## Computed gap between filled and empty levels and maximum atomic spin moment of selected point defects in crystals that contain germanium

The table below lists the gap between filled and empty levels and maximum atomic spin moment of 9 point defects in crystals that contain germanium, as calculated with mBJ in VASP 6.6.1. The calculations start from structures that had already been relaxed at the PBE level.

| crystal | crystal structure | defect | gap between filled and empty levels (eV) | max. spin moment of an atom (μB) |
|---|---|---|---|---|
| CoGe | P2_13 | Ge vacancy, cell of 31 atoms | 0.00 | 1.08 |
| Ti2VGeO8 | Cmm2 | Ge-on-Ti antisite (site 2 of 2), cell of 24 atoms | 2.06 | 0.88 |
| GeSn3O8 | Pmm2 | Sn vacancy (site 6 of 6), cell of 23 atoms | 1.66 | 0.79 |
| Al4GeO8 | C2/m | 25% Zn | 1.08 | 0.73 |
| SiGeO4 | C222_1 | 12.5% N | 4.97 | 0.61 |
| LiGeBO4 | I-4 | Li-on-Ge antisite, cell of 35 atoms | 0.00 | 0.60 |
| Ge2SiN4 | Cc | Si vacancy, cell of 27 atoms | 1.91 | 0.59 |
| Si3Ge3N8 | R3 | Si vacancy, cell of 27 atoms | 1.75 | 0.59 |
| Si3Ge5 | P3m1 | Si vacancy (site 2 of 3), cell of 31 atoms | 0.00 | 0.00 |

Within this table, the maximum atomic spin moment and the gap between filled and empty levels show no clear relation to each other.